Data set: density of states near the Fermi level, mean nearest-neighbour distance and density of crystals of space group Pm-3m that contain indium

We calculate the density of states near the Fermi level, mean nearest-neighbour distance and density of 7 crystals of space group Pm-3m that contain indium with LDA, running CP2K 2026.2, and collect the results in this table. The mean atomic mass column needs only the formula of each crystal, not a calculation.

```
crystal	DOS within 0.2 eV of the Fermi level (states/eV per atom)	mean nearest-neighbour distance (Å)	mean atomic mass (u)	density (g/cm³)
Cr3InN	1.066	2.08	57	8.3
Sc3InB	0.979	2.48	52	4.5
Ti3InC	0.672	2.25	54	6.2
La3InO	0.544	2.71	110	7.3
In	0.513	2.98	115	7.2
In4Se3S	0.497	2.86	91	6.5
Sc3InC	0.157	2.41	52	4.9
```

The density ranges from 4.5 g/cm³ for Sc3InB to 8.3 g/cm³ for Cr3InN. As a rule, though not without exceptions, the mean atomic mass is higher where the density is higher. Cr3InN and In run against this tendency: Cr3InN has the higher density (8.3 g/cm³ against 7.2 g/cm³), yet its mean atomic mass is lower (57 u against 115 u). The heavier atoms of In would raise its density, but each occupies 26.4 Å³, while each atom of Cr3InN occupies 11.3 Å³. That difference in volume makes In the less dense crystal.

As a rule, LDA slightly underestimates volumes, so the densities it gives are slightly too high.